**Calculated electron affinity and ionisation energy of sheets that contain bismuth**

The table below lists the electron affinity and ionisation energy of 10 sheets that contain bismuth, all calculated with HSE06@PBE in GPAW. The geometries were taken from an earlier relaxation with r2SCAN+D3(BJ).

```
crystal                    form  electron affinity (eV)  ionisation energy (eV)
BiBrO              single layer                   4.524                     7.9
Bi2S3        parallel, S over S                   5.085                     6.7
BiSb3Te2Se4        single layer                   4.482                     5.8
Bi2Se3                 3 layers                   4.955                     5.8
BiSb3Se6           single layer                   4.702                     5.8
BiSbTeSe2              2 layers                   4.523                     5.7
SrBiS2F                2 layers                   4.337                     5.4
Bi2Te3                 2 layers                   4.279                     5.3
BiSbTe2Se              2 layers                   4.317                     5.2
BiSbTe3                2 layers                   4.198                     5.1
```

In these crystals, a larger electron affinity generally goes along with a higher ionisation energy. The trend does not hold for every pair. For Bi2Se3 the electron affinity is 4.955 eV, larger than the 4.524 eV of BiBrO, but the ionisation energy of Bi2Se3 is 5.8 eV, which is lower than the 7.9 eV found for BiBrO.

The 5 crystals that contain tellurium have a mean electron affinity of 4.360 eV, while the mean for the remaining crystals is 4.721 eV. At 5.085 eV, the electron affinity of Bi2S3 is largest among these crystals, and at 4.198 eV, that of BiSbTe3 is smallest.